Table of band gap, density and volume per atom for crystals of space group P3m1

The following table gives the band gap, density and volume per atom for 11 crystals of space group P3m1. The values are results of N12 calculations run in VASP. No calculation is involved in the mean atomic mass, which is fixed by the chemical formula.

| crystal | band gap (eV) | density (g/cm³) | volume per atom (Å³) | mean atomic mass (u) |
|---|---|---|---|---|
| Si4GeSn3 | 0.0 | 4.482 | 25.1 | 68 |
| InCuSe2 | 0.0 | 5.719 | 24.4 | 84 |
| AlGaInSb3 | 0.0 | 5.211 | 30.6 | 96 |
| Zr2NbSiC4 | 0.0 | 5.302 | 13.8 | 44 |
| Ti2NbSiC4 | 0.0 | 4.516 | 12.2 | 33 |
| Hf2NbSiC4 | 0.0 | 8.094 | 13.5 | 66 |
| AlGaInAs3 | 0.3 | 4.985 | 24.2 | 73 |
| CdSnPbS3 | 0.6 | 6.366 | 23.2 | 89 |
| AlGaInN3 | 1.0 | 5.763 | 12.2 | 42 |
| Rb2KTaNb2O9 | 2.6 | 6.086 | 13.1 | 48 |
| Rb2KNb3O9 | 2.7 | 5.293 | 13.2 | 42 |

- The volume per atom varies non-monotonically in the series Ti2NbSiC4 12.2 Å³, Zr2NbSiC4 13.8 Å³, Hf2NbSiC4 13.5 Å³, where only one element changes, moving down a group.
- As a rule, though not without exceptions, a higher mean atomic mass is accompanied by a larger volume per atom.
- Against this tendency, CdSnPbS3 has a higher mean atomic mass than Si4GeSn3 (89 u and 68 u) but a smaller volume per atom (23.2 Å³ and 25.1 Å³).